Computed longitudinal speed of sound and elastic constant C44 across crystals that contain tin

For 9 crystals that contain tin, we calculated the longitudinal speed of sound and elastic constant C44 using PBEsol as implemented in GPAW, and the results are collected here.

| crystal | structure | longitudinal speed of sound (km/s) | C44 (GPa) |
|---|---|---|---|
| ScCuSn | half-Heusler | 5.17 | 60.2 |
| LiAlPtSn | F-43m | 3.92 | 34.4 |
| Si2Ge3Sn | P3m1 | 5.24 | 39.9 |
| NaSnN | P6_3mc | 4.55 | 15.6 |
| Sr3SnO | Pm-3m | 4.49 | 41.1 |
| NaSnSb | P6_3mc | 2.94 | 13.5 |
| Ge3Sn | P-4m2 | 4.47 | 45.5 |
| Si7Sn | P-4m2 | 7.15 | 63.1 |
| NaSnP | P6_3mc | 3.98 | 13.0 |

The elastic constant C44 and the longitudinal speed of sound broadly rise together: where the elastic constant C44 is higher, the longitudinal speed of sound is mostly higher. Ge3Sn and Si2Ge3Sn go against this trend: Ge3Sn has the higher elastic constant C44 of the two (45.5 GPa against 39.9 GPa), yet its longitudinal speed of sound is lower (4.47 km/s against 5.24 km/s).